Below are 9 crystals of space group P3m1 that contain germanium. Their lattice parameter a and density were calculated using SCAN as implemented in GPAW.

| crystal | a (Å) | density (g/cm³) |
|---|---|---|
| Si3Ge4Pb | 4.018 | 5.170 |
| ZrSi3Ge4 | 3.959 | 4.194 |
| Si3Ge4Sn | 4.006 | 4.463 |
| VGe2B | 3.607 | 5.727 |
| SiGe3 | 3.946 | 4.646 |
| SiGe | 3.923 | 3.926 |
| SiGe15 | 3.989 | 5.145 |
| Si3Ge | 3.864 | 3.155 |
| TaGe2B | 3.744 | 8.359 |

We see no obvious link between density and lattice parameter a in this set. Si3Ge4Pb has the largest lattice parameter a in the table (4.018 Å), and VGe2B the smallest lattice parameter a (3.607 Å).